### Surface energy and mean nearest-neighbour distance for a set of films with (100) faces

Calculations with SevenNet-0 in SevenNet 0.13.0 were carried out for 10 films with (100) faces, and the resulting surface energy and mean nearest-neighbour distance are collected in the table.

| crystal | crystal structure | film | surface energy (J/m²) | mean nearest-neighbour distance (Å) |
|---|---|---|---|---|
| CoNiCu2(100) | I-4m2 | 7.1 Å | 1.70 | 2.47 |
| Sr4Sb2O(100) | I4/mmm | 12.5 Å | 0.48 | 2.85 |
| TaRuO4(100) | Cmmm | 12.8 Å | 1.23 | 1.95 |
| ZrNiSi2(100) | Pmn2_1 | 7.7 Å | 1.16 | 2.45 |
| AlCu(100) | C2/m | 18.9 Å | 1.06 | 2.46 |
| CaLaAlO4(100) | I4mm | 9.3 Å | 1.17 | 2.02 |
| NbAlO4(100) | C2/m | 17.5 Å | 1.31 | 1.88 |
| NbVAsP(100) | Imm2 | 8.3 Å | 1.61 | 2.47 |
| Ti3Nb(100) | I4/mmm | 8.0 Å | 1.79 | 2.76 |
| SiSn(100) | I-4m2 | 8.0 Å | 0.27 | 2.78 |

No consistent tendency linking mean nearest-neighbour distance to surface energy can be made out from these data. A pair with nearly identical mean nearest-neighbour distance is CoNiCu2(100) and AlCu(100), at 2.47 Å and 2.46 Å. Their values of surface energy, 1.70 J/m² and 1.06 J/m², are quite different.